### Comparing band gap, mean nearest-neighbour distance and ionisation energy across films that contain boron

For 8 films that contain boron, we worked out the band gap, mean nearest-neighbour distance and ionisation energy. The method was r2SCAN, and the program was VASP. The table shows the values.

```
crystal        crystal structure    film  band gap (eV)  mean nearest-neighbour distance (Å)  ionisation energy (eV)
AlBN2(010)                    Cm   6.7 Å          2.490                                 1.54                   5.166
B2PN(11-20)                  R3m   8.6 Å          0.586                                 1.63                   5.011
ScBN2(11-20)                P3m1   6.1 Å          1.510                                 1.61                   2.816
NaBF4(001)                  Cmcm   3.4 Å          8.586                                 1.56                   9.618
Al2B3As5(100)                 C2  16.5 Å          1.104                                 2.17                   4.806
BP(110)              zinc blende   9.6 Å          0.743                                 1.93                   5.772
LiBO2(010)                P2_1/c   4.4 Å          6.088                                 1.40                   7.777
Mg3BN3(110)               P4/mmm  10.9 Å          0.831                                 1.74                   3.771
```

Of all the crystals, NaBF4(001) has the largest band gap (8.586 eV). B2PN(11-20) has the smallest band gap (0.586 eV). Crystals with a larger band gap mostly have a smaller mean nearest-neighbour distance. This is a trend, not a strict rule. Compare Al2B3As5(100) with B2PN(11-20). The band gap is larger for Al2B3As5(100) (1.104 eV) than for B2PN(11-20) (0.586 eV). But the mean nearest-neighbour distance of Al2B3As5(100) (2.17 Å) is larger than that of B2PN(11-20) (1.63 Å). The mean band gap is 1.354 eV for the 4 crystals that contain nitrogen. It is 4.130 eV for the other crystals.